### Computed heat capacity at 300 K, linear thermal expansion coefficient at 300 K, Debye temperature and Grüneisen parameter of some crystals that contain tantalum

Here we compare 8 crystals that contain tantalum by their heat capacity at 300 K, linear thermal expansion coefficient at 300 K, Debye temperature and Grüneisen parameter. The values are not measured but calculated, with PET-OMAD-S in UPET 0.3.1.

```
crystal	structure	isobaric heat capacity at 300 K (J/(K·mol of atoms))	linear thermal expansion at 300 K (×10⁻⁶/K)	elastic Debye temperature (K)	Grüneisen parameter at 300 K
TaAl3	P4/mmm	23.44	16.6	304	2.30
TaPd	P4/mmm	24.64	11.1	325	2.54
TaRuN	P4/nmm	20.69	5.6	485	1.74
TaCu3Te4	P-43m	24.23	13.0	181	0.81
TaO	Pm-3m	20.26	5.4	479	1.60
TaW	CsCl type	24.29	6.8	237	1.96
TaSi2	P6_222	22.11	7.7	505	1.62
TaNbIr6	Fm-3m	24.11	6.0	422	2.10
```

The highest heat capacity at 300 K in the table belongs to TaPd, at 24.64 J/(K·mol of atoms), and the lowest to TaO, at 20.26 J/(K·mol of atoms). Crystals with a higher heat capacity at 300 K mostly have a lower Debye temperature. The tendency has exceptions. One is TaPd, which has a higher heat capacity at 300 K than TaCu3Te4 (24.64 J/(K·mol of atoms) against 24.23 J/(K·mol of atoms)) but a Debye temperature of 325 K, higher than the 181 K of TaCu3Te4. With a heat capacity at 300 K of 24.23 J/(K·mol of atoms), TaCu3Te4 is very close to TaNbIr6, at 24.11 J/(K·mol of atoms). The Debye temperature is another matter: 181 K for TaCu3Te4, 422 K for TaNbIr6.